## Density, lattice parameter c and formation energy across crystals of the NiAs type

Each row is one of 15 crystals of the NiAs type, with its density, lattice parameter c and formation energy as calculated with MACE-MPA-0 in MACE.

```
crystal  density (g/cm³)  c (Å)  formation energy (eV/atom)
CoB                7.100   3.65                     -0.2559
SiC                3.674   4.91                      0.6188
CuSn               7.813   5.09                     -0.0164
CuBi              10.432   5.16                      0.0928
NbC                7.686   5.24                     -0.4782
ZnAu              11.442   5.63                     -0.1580
MnSb               7.269   5.81                     -0.0620
GaP                4.897   6.16                     -0.0263
TiAs               5.637   6.19                     -0.9264
TiS                4.471   6.42                     -1.4501
TiSe               6.095   6.73                     -1.0877
FeSi               6.321   6.78                     -0.3718
CdTe               6.860   7.15                     -0.2884
GdAs               7.282   7.22                     -1.3537
ThSi               7.749   7.68                     -0.3247
```

There is no obvious connection in this table between the formation energy of a crystal and its density. On average, the 3 crystals that contain titanium come to a density of 5.401 g/cm³, while the remaining crystals average 7.377 g/cm³.